For 9 crystals that contain barium, the effective electron mass and minimum direct gap were calculated with r2SCAN using VASP, and the results are given below.

| crystal | structure | electron mass (mₑ) | minimum direct gap (eV) |
|---|---|---|---|
| BaZrO3 | I4/m | 1.80 | 3.872 |
| Ba2SrTi3O9 | Pm | 0.74 | 2.825 |
| BaSrTi2O6 | Cm | 0.82 | 2.693 |
| Ba2SrTi3O9 | Pmm2 | 0.65 | 2.645 |
| BaSrTi2O6 | Amm2 | 0.70 | 2.631 |
| Ba3ZrTi2O9 | P4/mmm | 0.71 | 2.353 |
| BaGa2Te4 | Cccm | 0.27 | 0.984 |
| BaPdS2 | Imma | 0.41 | 0.825 |
| BaTiAg2S4 | I222 | 0.72 | 0.590 |

The largest effective electron mass in the table belongs to BaZrO3 (1.80 mₑ), the smallest to BaGa2Te4 (0.27 mₑ). Most crystals with a larger effective electron mass also show a larger minimum direct gap, although the pattern is not strict. Against this tendency, BaTiAg2S4 combines a larger effective electron mass than Ba2SrTi3O9 (Pmm2) (0.72 mₑ against 0.65 mₑ) with a minimum direct gap that is smaller (0.590 eV against 2.645 eV). Almost the same effective electron mass (0.71 mₑ for Ba3ZrTi2O9, 0.72 mₑ for BaTiAg2S4) goes with a clearly different minimum direct gap (2.353 eV against 0.590 eV).